**Results for crystals that contain caesium: band gaps**

For 20 crystals that contain caesium, the band gaps were calculated with G0W0@PBE using VASP 6.6.1, and the results are gathered in the following table. The crystal structures used in these calculations had previously been relaxed with PBEsol. The mean atomic mass requires no calculation, since it is fixed by the chemical formula alone.

```
crystal             structure  band gap (eV)  mean atomic mass (u)
CsAu                CsCl type           1.87                   165
CsRbI2                  P-3m1           6.08                   118
CsGeI2Br               P4/mmm           0.71                   108
Cs2Ge2I3Br3                Cm           0.96                   103
CsLiTe                 P4/nmm           3.49                    89
Cs2SiSe3                 C2/m           3.80                    88
CsK2Sb                Heusler           1.92                    83
CsTlSnCl6               F-43m           4.69                    74
CsRbCl2                 P-3m1           7.62                    72
CsTlGe2Cl6             P4/mmm           1.11                    70
Cs2PdCl6                Fm-3m           3.75                    65
Cs2TaNbO6               Fm-3m           2.27                    64
CsTiTlF6                 P3m1           7.82                    55
Cs2SnF6                 Fm-3m           9.60                    55
Cs2ZrF6                 P-3m1          10.95                    52
CsBrO3                    R3m           6.43                    52
CsKHfF6                  P3m1          10.62                    52
Cs2AlAgF6               Fm-3m           6.85                    51
CsBrF6                    R-3           6.98                    41
CsCaH3       cubic perovskite           5.54                    35
```

- Within this set, Cs2ZrF6 has the largest band gap, at 10.95 eV, whereas CsGeI2Br has the smallest band gap, at 0.71 eV.
- In most cases, a crystal whose band gap is larger than that of another has the lower mean atomic mass of the two, though some pairs depart from this pattern.
- An exception can be seen in CsRbI2 compared with CsTlGe2Cl6, since CsRbI2 has a larger band gap (6.08 eV as opposed to 1.11 eV) but a higher mean atomic mass (118 u as opposed to 70 u).
- Taken as a group, the 6 crystals that contain fluorine show a mean band gap of 8.80 eV, compared with 3.59 eV for the others.